### Crystals that contain nitrogen: calculated volume per atom and density

We compute the volume per atom and density of 6 crystals that contain nitrogen with PBEsol, using Quantum ESPRESSO, and collect the results in the table below.

| crystal | structure | volume per atom (Å³) | density (g/cm³) |
|---|---|---|---|
| TaNb2CN2 | C2 | 10.82 | 10.4 |
| TaV2N3 | R32 | 9.19 | 9.8 |
| TiVCo6N2 | Fm-3m | 10.25 | 7.8 |
| Ga4InN5 | I-4m2 | 12.14 | 6.3 |
| Ba3PN | Pm-3m | 30.28 | 5.0 |
| AlGa3P3N | R3m | 17.54 | 4.1 |

- The volume per atom and the density run in opposite directions: where the volume per atom is larger, the density is usually lower.
- TaNb2CN2 and TaV2N3 illustrate a departure: the volume per atom is 10.82 Å³ for TaNb2CN2 and 9.19 Å³ for TaV2N3, but the density of TaNb2CN2 (10.4 g/cm³) is higher than that of TaV2N3 (9.8 g/cm³).
- TaNb2CN2 takes up more volume per atom than TaV2N3 yet has the higher density. The reason is the mean atomic mass, 67.8 u for TaNb2CN2 against 54.1 u for TaV2N3, because density is this mass divided by the volume per atom.
- The table spans volume per atom values between 9.19 Å³, for TaV2N3, and 30.28 Å³, for Ba3PN.

These calculations do not show whether all of these crystals can be made, and some of them exist only on paper.